# Computed gap between filled and empty levels and maximum atomic spin moment for a set of point defects in crystals that contain silicon

This table summarises the gap between filled and empty levels and maximum atomic spin moment of 9 point defects in crystals that contain silicon. Each value comes from a PBE calculation run in CP2K. Structural relaxation was carried out separately, using LDA, before the properties were calculated.

```
crystal    crystal structure                                               defect  gap between filled and empty levels (eV)  max. spin moment of an atom (μB)
Li2Si2O5                Ccc2                            N-doped, cell of 36 atoms                                      1.03                               0.8
SiO2                  P3_221                           Sb-doped, cell of 27 atoms                                      0.75                               0.5
MgSiN2                Pna2_1                            C-doped, cell of 32 atoms                                      0.51                               0.7
Si3N4                 P6_3/m                            C-doped, cell of 28 atoms                                      0.49                               0.8
TiSiN2O                 P2_1  N vacancy (next to 1 Si and 2 Ti), cell of 29 atoms                                      0.39                               0.6
ZrSiGe2O8               C2/m                           Bi-doped, cell of 48 atoms                                      0.24                               0.4
Si3Ge3N8                  C2                           In-doped, cell of 28 atoms                                      0.00                               0.2
Si5GeN8                   Pm            N vacancy (site 2 of 8), cell of 27 atoms                                      0.00                               0.4
Mg2SiGeO6                 R3                           Cu-doped, cell of 40 atoms                                      0.00                               0.6
```

There is a broad tendency for a larger gap between filled and empty levels to go with a larger maximum atomic spin moment. Sb-doped SiO2 and C-doped Si3N4 go against this tendency. Sb-doped SiO2 has the larger gap between filled and empty levels (0.75 eV against 0.49 eV), yet its maximum atomic spin moment is smaller (0.5 μB against 0.8 μB).